Each row is one of 8 sheets that contain sulfur, and the columns give its layer spacing, mean nearest-neighbour distance and interlayer binding energy as calculated with PET-OMat-S+D3(BJ) using UPET 0.3.1.

| crystal | form | layer spacing (Å) | mean nearest-neighbour distance (Å) | binding energy of the two layers (J/m²) |
|---|---|---|---|---|
| PtS2 | parallel, S over Pt | 5.2620 | 2.3879 | 0.4322 |
| WS2 | turned 180°, S over S | 6.6032 | 2.4089 | 0.3898 |
| Bi2S3 | parallel, S over Bi | 9.2735 | 2.7773 | 0.3038 |
| Ga2SeS | parallel, S over Ga | 7.7889 | 2.4126 | 0.2883 |
| ZrS2 | turned 180°, S over S | 6.2830 | 2.5592 | 0.2531 |
| SnSeS | parallel, Se over S | 6.6889 | 2.6409 | 0.1993 |
| GaInS2 | turned 180°, S over S | 8.5334 | 2.4459 | 0.1887 |
| In2SeS | turned 180°, Se over S | 8.9149 | 2.6001 | 0.1853 |

Crystals with a larger layer spacing mostly have a larger mean nearest-neighbour distance as well. Not every pair follows this. For Ga2SeS and ZrS2 the layer spacing is 7.7889 Å and 6.2830 Å, and the mean nearest-neighbour distance is 2.4126 Å and 2.5592 Å, so Ga2SeS has the larger layer spacing but the smaller mean nearest-neighbour distance. The same happens with GaInS2 and SnSeS: the layer spacing of GaInS2 is larger (8.5334 Å against 6.6889 Å), but its mean nearest-neighbour distance of 2.4459 Å is smaller than the 2.6409 Å of SnSeS. Bi2S3 has the largest mean nearest-neighbour distance, 2.7773 Å, and PtS2 the smallest, 2.3879 Å.